**Calculated maximum atomic spin moments for crystals that contain nickel**

Below you will find 14 crystals that contain nickel. Their maximum atomic spin moments were calculated with LDA, and VASP was the program used. Only the mean atomic mass is not calculated here. It is simply derived from the formula of each crystal.

| crystal | structure | max. spin moment of an atom (μB) | mean atomic mass (u) |
|---|---|---|---|
| Al4CoNi3 | Im-3m | 0.00 | 42.87 |
| SrNi5 | P6/mmm | 0.00 | 63.51 |
| Al4Co3Ni | Im-3m | 0.00 | 42.93 |
| TiInNi | Amm2 | 0.47 | 73.79 |
| CdNi2O4 | spinel | 0.59 | 41.97 |
| NiWO4 | P2/c | 1.43 | 51.09 |
| Mn2FeNi3 | Cmmm | 1.89 | 56.97 |
| Fe3NiO | Pm-3m | 2.15 | 48.45 |
| Fe3CoNi8 | P2/m | 2.67 | 58.00 |
| Fe4CoNiPd2 | R3m | 2.82 | 69.23 |
| Fe2CoNi2Pd3 | Pmmm | 2.85 | 75.91 |
| MnFe2Ni8Pt | Pmmm | 3.01 | 69.27 |
| MnNiS2 | P4/mmm | 3.19 | 44.44 |
| Y2MnNiO6 | P-6m2 | 3.33 | 38.74 |

On average, the maximum atomic spin moment is 2.85 μB for the 4 crystals that contain manganese and 1.30 μB for the remaining ones. In this set of crystals, the mean atomic mass does not tell us much about the maximum atomic spin moment. The two show no clear connection.